### Computed gap between filled and empty levels and maximum atomic spin moment for point defects in crystals that contain silicon

For 7 point defects in crystals that contain silicon, the gap between filled and empty levels and maximum atomic spin moment were calculated with PBEsol in GPAW. The values are collected in the following table. The crystal structures used in these calculations had previously been relaxed with PBE.

| crystal | crystal structure | defect | gap between filled and empty levels (eV) | max. spin moment of an atom (μB) |
|---|---|---|---|---|
| HfSiO4 | F-43m | B-doped, cell of 24 atoms | 0.00 | 0.123 |
| Si3N4 | P31c | N vacancy (site 2 of 4), cell of 27 atoms | 0.00 | 0.108 |
| ZrHfSi2O8 | I-4m2 | 12.5% N | 0.22 | 0.277 |
| Si2N2O | Cmc2_1 | Si vacancy, cell of 29 atoms | 0.19 | 0.357 |
| Si4Ge3Sn | Pm | Ge vacancy (site 1 of 3), +0.75% biaxial strain in the (100) plane, cell of 31 atoms | 0.00 | 0.000 |
| SiGe5N8 | I-4 | Ge vacancy (site 1 of 2), cell of 27 atoms | 0.00 | 0.258 |
| SiO2 | C2 | Al-doped, cell of 24 atoms | 0.14 | 0.169 |

The gap between filled and empty levels and the maximum atomic spin moment tend to rise together: where the gap between filled and empty levels is larger, the maximum atomic spin moment is mostly larger too. The comparison of ZrHfSi2O8 with 12.5% N with the Si vacancy in Si2N2O departs from the trend: the gap between filled and empty levels is 0.22 eV for ZrHfSi2O8 with 12.5% N and 0.19 eV for the Si vacancy in Si2N2O, but the maximum atomic spin moment is 0.277 μB and 0.357 μB, so ZrHfSi2O8 with 12.5% N has the smaller value. Of all entries, the Si vacancy in Si2N2O shows the largest maximum atomic spin moment and the Ge vacancy in Si4Ge3Sn the smallest, with values of 0.357 μB and 0.000 μB. The 4 crystals that contain oxygen have a mean maximum atomic spin moment of 0.232 μB, while the others average 0.122 μB.